# Computed mean nearest-neighbour distance and density of states near the Fermi level of crystals of three elements

For 11 crystals of three elements I computed mean nearest-neighbour distance and density of states near the Fermi level at the WC level in GPAW 26.7.0. The table gives the values. The column with the mean atomic mass comes from the formulas, not from the calculations.

\begin{tabular}{lrrrr}
\hline
crystal & structure & mean nearest-neighbour distance (Å) & mean atomic mass (u) & DOS within 0.2 eV of the Fermi level (states/eV per atom) \\
\hline
Nb2CrSi6 & C222 & 2.5078 & 45.1 & 0.422 \\
ZrAlCu2 & Heusler & 2.6762 & 61.3 & 0.317 \\
LaAlGe & P-6m2 & 2.7490 & 79.5 & 0.194 \\
Al3PtRu2 & P4/mmm & 2.5700 & 79.7 & 0.483 \\
AlCu2Pt & Heusler & 2.5728 & 87.3 & 0.318 \\
WMoGe4 & P4/mmm & 2.6776 & 95.1 & 0.269 \\
YGa3Pt & I-4m2 & 2.6002 & 98.6 & 0.428 \\
Cd2BiCl & R3m & 2.7872 & 117.3 & 0.209 \\
Lu2Pd2Pb & P4/mbm & 2.8401 & 154.0 & 0.536 \\
LuAuSn & half-Heusler & 2.8439 & 163.5 & 0.074 \\
YPbBi2 & P4/mmm & 3.3656 & 178.5 & 0.569 \\
\hline
\end{tabular}

I find the largest mean nearest-neighbour distance for YPbBi2 (3.3656 Å) and the smallest for Nb2CrSi6 (2.5078 Å). Crystals with a higher mean atomic mass mostly have a larger mean nearest-neighbour distance as well. YGa3Pt and LaAlGe are an exception. YGa3Pt has the higher mean atomic mass (98.6 u against 79.5 u). Yet its mean nearest-neighbour distance is smaller, at 2.6002 Å against 2.7490 Å. Likewise, Al3PtRu2 does not follow the tendency when compared with ZrAlCu2. With 79.7 u it has the higher mean atomic mass (against 61.3 u for ZrAlCu2), while its mean nearest-neighbour distance is smaller than that of ZrAlCu2, at 2.5700 Å versus 2.6762 Å.